Computed shear modulus, formation energy and elastic constant C33 for a set of crystals that contain lead

The table below collects the shear modulus, formation energy and elastic constant C33 for 14 crystals that contain lead. Every value comes from a PBE calculation carried out in CP2K.

| crystal | structure | shear modulus (GPa) | formation energy (eV/atom) | C33 (GPa) |
|---|---|---|---|---|
| Sn2PbC3 | P3m1 | 77 | 1.078 | 239 |
| Ca2PbH6 | P-3m1 | 24 | -0.202 | 69 |
| Pb2TeSe | R-3m | 26 | -0.484 | 64 |
| YPbPS | P4/mmm | 43 | -1.075 | 157 |
| SiSn2Pb7 | R3m | 13 | 0.238 | 52 |
| SnPbSeS | R3m | 24 | -0.475 | 54 |
| NbAlPb2O6 | P4/mmm | 98 | -2.112 | 257 |
| GaPb4 | I4/mmm | 7 | 0.021 | 38 |
| Pb7Se3S4 | R-3m | 30 | -0.561 | 77 |
| HfNbPb2O6 | P4/mmm | 56 | -2.274 | 294 |
| GePb2C | P3m1 | 20 | 1.013 | 90 |
| Ge3Sn2Pb3 | P3m1 | 15 | 0.227 | 66 |
| Cs2SnPbCl6 | P4/mmm | 10 | -1.549 | 49 |
| Pb3Se2S | P-3m1 | 29 | -0.557 | 74 |

The elastic constant C33 ranges from 38 GPa for GaPb4 up to 294 GPa for HfNbPb2O6. Across the table, crystals with a higher elastic constant C33 tend to have a higher shear modulus as well, although the trend is not strict. An example that runs the other way is GePb2C, whose elastic constant C33 of 90 GPa is higher than the 64 GPa of Pb2TeSe, while its shear modulus, 20 GPa, is lower than the 26 GPa found for Pb2TeSe.